Overview of films with (010) faces with calculated mean nearest-neighbour distance, ionisation energy, electron affinity and surface energy

The values in this table come from LDA calculations in the unnamed code and cover the mean nearest-neighbour distance, ionisation energy, electron affinity and surface energy of 7 films with (010) faces.

| crystal | crystal structure | film | mean nearest-neighbour distance (Å) | ionisation energy (eV) | electron affinity (eV) | surface energy (J/m²) |
|---|---|---|---|---|---|---|
| YSc2In2N5(010) | Imm2 | 9.2 Å | 2.23 | 4.2 | 3.29 | 1.1 |
| La3LuO6(010) | Cm | 3.8 Å | 2.18 | 4.4 | 1.69 | 1.0 |
| ZnHg2Te3(010) | Imm2 | 13.3 Å | 2.65 | 5.0 | 4.46 | 0.3 |
| Cu2SnS3(010) | Cc | 16.9 Å | 2.26 | 5.0 | 5.02 | 0.6 |
| Mg2CdHg2Te3S2(010) | Cm | 4.4 Å | 2.53 | 5.9 | 3.86 | 0.3 |
| Cd2HgSeS2(010) | Cm | 8.3 Å | 2.47 | 5.9 | 4.74 | 0.4 |
| SnSiO4(010) | Cmmm | 9.6 Å | 1.83 | 7.3 | 5.78 | 1.6 |

The largest electron affinity belongs to SnSiO4(010) (5.78 eV), the smallest to La3LuO6(010) (1.69 eV). Crystals with a larger electron affinity mostly have a higher ionisation energy as well. Counter to this tendency, the ionisation energy of Cu2SnS3(010) (5.0 eV) is lower than that of Mg2CdHg2Te3S2(010) (5.9 eV), even though the electron affinity of Cu2SnS3(010) is larger (5.02 eV vs 3.86 eV).